Below are mean nearest-neighbour distance and surface energy for 12 films that contain cobalt. All numbers come from our own r2SCAN calculations in VASP.

| crystal | crystal structure | film | mean nearest-neighbour distance (Å) | surface energy (J/m²) |
|---|---|---|---|---|
| Cs2ScCoBr6(10-10) | P-3m1 | 6.6 Å | 2.8458 | 0.120 |
| LiCoAs(001) | P4/nmm | 18.2 Å | 2.4384 | 0.430 |
| CoGe(001) | P2_13 | 6.9 Å | 2.3491 | 1.172 |
| CoPtO2(11-20) | R-3m | 7.0 Å | 1.9044 | 1.683 |
| CoNi2Si6(100) | I4/mmm | 5.7 Å | 2.2966 | 1.707 |
| CoPtSiGe(100) | Pmn2_1 | 8.7 Å | 2.3134 | 1.904 |
| Co2SiGe(001) | P2_1 | 9.0 Å | 2.2744 | 2.006 |
| CoSi(001) | P2_13 | 6.6 Å | 2.2839 | 2.094 |
| CoP(100) | Pnma | 10.0 Å | 2.1717 | 2.142 |
| CoNiGe2(010) | Pmn2_1 | 10.6 Å | 2.3313 | 2.389 |
| CoWP(001) | Pnma | 10.0 Å | 2.2402 | 2.539 |
| Ta2CoO6(001) | P4_2/mnm | 4.5 Å | 1.8677 | 2.953 |

The surface energy and the mean nearest-neighbour distance tend to move in opposite directions: a higher surface energy usually comes with a smaller mean nearest-neighbour distance. CoNiGe2(010) and CoPtO2(11-20) do not fit the tendency. With the higher surface energy (2.389 J/m² against 1.683 J/m²), CoNiGe2(010) still has the larger mean nearest-neighbour distance (2.3313 Å against 1.9044 Å). The mean nearest-neighbour distance spans from 1.8677 Å for Ta2CoO6(001) to 2.8458 Å for Cs2ScCoBr6(10-10).